For 18 crystals of four elements, the minimum optical phonon frequency, elastic constant C33, shear modulus and formation energy were calculated with PET-OMAD-S using UPET 0.3.1, and the results are collected in the table below.

```
crystal      structure  min. optical phonon at Γ (cm⁻¹)  C33 (GPa)  shear modulus (GPa)  formation energy (eV/atom)
ZrHfTiN3         P-6m2                               64     496.57               142.70                     -1.8677
YSc3InN5          I4mm                              103     341.59               129.64                     -1.5388
SrTiB4C4          P4/m                               95     178.27                99.67                     -0.1439
TaNb2MoC2         P3m1                               47     378.68                81.61                     -0.4839
MgZr2IN3        P4/mmm                               39     143.65                59.36                     -1.3901
Si5Ge3PbC3        P3m1                               39     231.05                51.73                      0.4466
Ti2Ta2NbSi5        R3m                               77     156.54                45.53                     -0.3118
Y4GaPd4Bi         P4/m                               57     117.10                31.27                     -0.8904
SrZnCdAs2         P3m1                               63      87.41                28.30                     -0.6123
Mg2GeSnP4          I-4                               85      80.59                26.71                     -0.2867
Ga2In3Sb4As        R3m                               27      87.87                22.29                     -0.1029
GeSn2Se2S         P3m1                               42      49.54                19.82                     -0.3744
MgAg2SnS4          I-4                               38      70.12                16.39                     -0.5506
LiIn2AgSe4         I-4                               43      52.71                14.29                     -0.6027
Cd6Te3Se2S        P3m1                               19      75.33                14.05                     -0.4547
Cs2CdSnCl6      P4/mmm                               30      60.00                12.78                     -1.5017
Li2PbAsP          P4mm                               52      70.56                 9.92                     -0.0887
K4ZnSbAs           R3m                               25      33.47                 4.65                     -0.4141
```

There is a general tendency for the elastic constant C33 to be higher where the shear modulus is higher, although the pattern is not strict. GeSn2Se2S and Li2PbAsP illustrate an exception: the shear modulus of GeSn2Se2S (19.82 GPa) is higher than that of Li2PbAsP (9.92 GPa), but the elastic constant C33 of GeSn2Se2S (49.54 GPa) is lower than that of Li2PbAsP (70.56 GPa). The comparison of MgAg2SnS4 with Cd6Te3Se2S gives a further counter-example. The shear modulus of MgAg2SnS4 is higher (16.39 GPa versus 14.05 GPa), yet its elastic constant C33 is lower, at 70.12 GPa as opposed to 75.33 GPa. In terms of elastic constant C33, ZrHfTiN3 (496.57 GPa) and K4ZnSbAs (33.47 GPa) mark the two ends of the range.

These results do not establish that all the crystals listed can be made, and some of them exist only on paper.